The following table reports calculated values of the work function and density of states near the Fermi level for 16 films with (10-10) faces, obtained at the LDA level in SIESTA. The structures had been optimised beforehand with PBE, a different method from that of the present calculations.

```
crystal          crystal structure                    film  work function (eV)  DOS within 0.2 eV of the Fermi level (states/eV per atom)
PdTe2(10-10)             CdI2 type                  17.7 Å                 5.0                                                       0.45
YAgPb(10-10)                 P-62m                  19.6 Å                 3.0                                                       0.26
Ta2C(10-10)                      –  8 Å, Ta at the surface                 3.3                                                       0.84
NbC(10-10)                P6_3/mmc                   9.6 Å                 4.0                                                       0.59
TiVC2(10-10)                  R-3m                   4.3 Å                 4.3                                                       0.62
TiNbC2(10-10)                 R-3m                   5.4 Å                 4.0                                                       0.62
YMgTl(10-10)                 P-62m                  13.1 Å                 3.2                                                       0.65
TaNb2N3(10-10)                   –  8 Å, Ta at the surface                 3.8                                                       0.47
NiCu2Ag(10-10)               P-3m1                   4.6 Å                 5.2                                                       0.71
HfNb2N3(10-10)                   –  8 Å, Hf at the surface                 3.4                                                       0.41
MnZnTe2(10-10)               P-3m1                  10.7 Å                 5.0                                                       0.44
Ta4Nb2C3(10-10)                  –  8 Å, Nb at the surface                 3.0                                                       0.76
Ta2Nb4C3(10-10)                  –  8 Å, Ta at the surface                 3.5                                                       0.93
CuPt(10-10)                   R-3m                   3.9 Å                 5.6                                                       0.82
GaSe(10-10)              NiAs type                  13.1 Å                 5.1                                                       0.35
Nb2C(10-10)                      –  8 Å, Nb at the surface                 3.2                                                       0.85
```

Within this table, the density of states near the Fermi level and the work function show no clear relation to each other. The 7 crystals that contain niobium have a mean work function of 3.6 eV, compared with 4.4 eV for the remainder.